This section reports calculated maximum gap near the Fermi level and maximum atomic spin moment for 13 point defects in crystals that contain tin. All values come from PBE+D3(BJ) calculations carried out in VASP.

| crystal | crystal structure | defect | max. gap near the Fermi level (eV) | max. spin moment of an atom (μB) |
|---|---|---|---|---|
| TiSn3Se4S4 | P3m1 | Se vacancy (site 3 of 4), cell of 47 atoms | 0.32 | 0.52 |
| PtSnS4 | P2/m | Nb-doped, cell of 24 atoms | 0.36 | 0.49 |
| SnS2 | CdI2 type | Sn vacancy, −1.2% biaxial strain in the (0001) plane, cell of 26 atoms | 0.34 | 0.30 |
| HfSnO4 | P-3m1 | P-doped, cell of 24 atoms | 1.46 | 0.28 |
| TiSnF8 | Cmmm | Bi-doped, cell of 40 atoms | 2.03 | 0.26 |
| SnPb2I6 | P-3m1 | Te-doped, cell of 36 atoms | 1.74 | 0.23 |
| ZrSn2SeS5 | P3m1 | 2.86% As | 0.33 | 0.22 |
| HfSnS4 | P3m1 | 6.25% P | 0.70 | 0.21 |
| SnPbO2 | P4/nmm | 6.25% N, +1.6% biaxial strain in the (001) plane | 0.60 | 0.21 |
| ZrSnS4 | P3m1 | P-doped, cell of 24 atoms | 0.60 | 0.20 |
| SnSeS | P3m1 | P-doped, cell of 36 atoms | 0.22 | 0.19 |
| Sn2SeS3 | Pmc2_1 | P-doped, cell of 24 atoms | 0.27 | 0.18 |
| SrSnNCl | R3m | 14.3% Tl | 1.07 | 0.10 |

At 0.52 μB, the maximum atomic spin moment of the Se vacancy in TiSn3Se4S4 exceeds that of every other entry, and at 0.10 μB, the maximum atomic spin moment of SrSnNCl with 14.3% Tl is below all the rest. No clear relationship between the maximum atomic spin moment and the maximum gap near the Fermi level emerges from this table.